Below are 14 crystals of space group Fm-3m that contain titanium with their lattice parameter a and Poisson's ratio. The values come from calculations with PBE, run in VASP.

```
crystal    a (Å)  Poisson's ratio
Mg7Ti       8.88           0.2715
Sr2HfTiO6   8.08           0.2502
SrTi2PbO6   7.91           0.2578
Ba2TiPbO6   8.37           0.2516
Ba2TiSnO6   8.22           0.2386
Ba2TiTaO6   8.15           0.2482
Ba2ZrTiO6   8.26           0.2427
NaLaTi2O6   7.80           0.2642
HfTiPb2O6   8.10           0.3210
BaTi2PbO6   8.00           0.2538
KLaTi2O6    7.86           0.2528
TiSnPb2O6   8.09           0.3804
BaCaTi2O6   7.93           0.2395
Sr2TiSnO6   8.05           0.2519
```

The largest value of the Poisson's ratio is 0.3804, for TiSnPb2O6. The smallest is 0.2386, for Ba2TiSnO6. No clear tendency connects the lattice parameter a with the Poisson's ratio in these crystals. For Sr2HfTiO6, the lattice parameter a is 8.08 Å and the Poisson's ratio is 0.2502. For TiSnPb2O6, they are 8.09 Å and 0.3804. So the lattice parameter a matches closely, but the Poisson's ratio clearly differs.